Formation energy and volume per atom for a set of crystals that contain gallium

The formation energy and volume per atom in this table were calculated for 9 crystals that contain gallium with PBE. The calculations were run in VASP. The mean atomic mass is included for comparison. It follows from the formula and was not calculated.

| crystal | structure | mean atomic mass (u) | formation energy (eV/atom) | volume per atom (Å³) |
|---|---|---|---|---|
| Cr4GaB2C | P6_3/mmc | 39 | −0.038 | 10.1 |
| LuGa2Ni2C | I4/mmm | 74 | −0.199 | 15.0 |
| Ga7As3N4 | R3m | 55 | −0.071 | 16.5 |
| PrGaCo | Pnma | 90 | −0.390 | 19.3 |
| PrGaNi | Pnma | 90 | −0.544 | 19.5 |
| Dy3GaFeS7 | P6_3 | 70 | −1.762 | 20.1 |
| Pr3Ga8CoSn2 | Pmmm | 91 | −0.467 | 21.6 |
| Dy6GaCo2 | Immm | 129 | −0.294 | 24.1 |
| LaGaSe3 | R-3c | 89 | −1.103 | 25.0 |

As a rule, though with some exceptions, the crystals with the larger volumes per atom have the lower formation energies. For Dy6GaCo2 (volume per atom 24.1 Å³, formation energy −0.294 eV/atom) and PrGaNi (volume per atom 19.5 Å³, formation energy −0.544 eV/atom), the tendency fails: the larger volume per atom belongs to Dy6GaCo2, yet its formation energy is higher. Volumes from PBE tend to be a little larger than measured, which makes the densities slightly too low.